Each of the 15 crystals of four elements below appears with its density and elastic constant C44, computed with PET-OMat-S in UPET. These results say nothing about whether each crystal can be made. Several exist only on paper.

| crystal | structure | density (g/cm³) | C44 (GPa) |
|---|---|---|---|
| KScTeS | R3m | 3.64 | 23.2 |
| KIn2AsC | P4mm | 4.35 | 4.4 |
| MgZn4Te2Se3 | R3m | 4.84 | 17.1 |
| AlGa5SbAs5 | P3m1 | 4.87 | 29.4 |
| Ga4InSb3As2 | R3m | 5.26 | 25.2 |
| MgZnGa2Ge2 | P3m1 | 5.27 | 16.3 |
| TiNiBi2S6 | R3 | 5.51 | 24.7 |
| PrMnSO2 | P4/mmm | 5.70 | 29.5 |
| Ti2TaCrC2 | P6_3/mmc | 7.84 | 85.6 |
| CsYHf2O6 | P4/mmm | 7.94 | 59.5 |
| MnCr3GaIn | P4mm | 8.13 | 93.2 |
| ScRuBi2O6 | R3 | 8.17 | 57.0 |
| MnCoAgGe | F-43m | 8.58 | 25.5 |
| MnCo2Ni4Pd | P-4m2 | 9.19 | 116.8 |
| CoCu4Ag2Rh | P4/nmm | 9.66 | 73.5 |

Crystals with a higher density mostly have a higher elastic constant C44 as well. Compared with Ti2TaCrC2, MnCoAgGe has the higher density (8.58 g/cm³ against 7.84 g/cm³), but its elastic constant C44, 25.5 GPa, is lower than the 85.6 GPa of Ti2TaCrC2.